## Computed electron affinity, minimum direct gap, ionisation energy and energy above the bulk for sheets that contain sulfur

Listed below are 18 sheets that contain sulfur together with their electron affinity, minimum direct gap, ionisation energy and energy above the bulk. These values were obtained from calculations with r2SCAN+D3(BJ) performed in GPAW.

```
crystal             form  electron affinity (eV)  minimum direct gap (eV)  ionisation energy (eV)  energy above the bulk (J/m²)
Bi2S2O          2 layers                    4.20                     0.89                    5.06                          0.61
Sb2S2O      single layer                    3.33                     2.24                    5.57                          0.40
Sb2S3           3 layers                    4.08                     1.70                    5.61                          0.47
Hf2TiSe3S3  single layer                    5.45                     0.53                    5.96                          0.35
ZrHf2Se5S   single layer                    5.00                     1.08                    5.99                          0.33
GaS             4 layers                    3.90                     2.45                    5.99                          0.27
InSb2S4Cl   single layer                    4.35                     1.86                    6.22                          0.44
ZrHf3Se3S5      2 layers                    5.22                     1.10                    6.23                          0.35
ZrHf2Se2S4      2 layers                    5.13                     1.25                    6.29                          0.34
InS             2 layers                    4.50                     1.90                    6.38                          0.27
PtSnS4      single layer                    4.96                     1.97                    6.40                          0.32
Zr3Se2S4    single layer                    5.21                     1.79                    6.48                          0.33
PtSn2S6         2 layers                    4.90                     1.97                    6.61                          0.33
ZrHfS4      single layer                    5.20                     1.55                    6.75                          0.33
GeSn3S8         2 layers                    5.43                     1.53                    6.92                          0.30
ZrSnS4          2 layers                    6.34                     1.26                    6.92                          0.31
ZrSn3S8     single layer                    5.83                     1.58                    6.97                          0.29
ZrSn2S6     single layer                    5.62                     1.77                    6.98                          0.29
```

In most cases, a higher energy above the bulk was accompanied by a lower ionisation energy. An exception to this tendency was ZrHfS4: its energy above the bulk was higher than that of GaS (0.33 J/m² against 0.27 J/m²), yet its ionisation energy was higher (6.75 eV against 5.99 eV). The 3 crystals that contain antimony had a mean energy above the bulk of 0.44 J/m², against 0.33 J/m² for the others.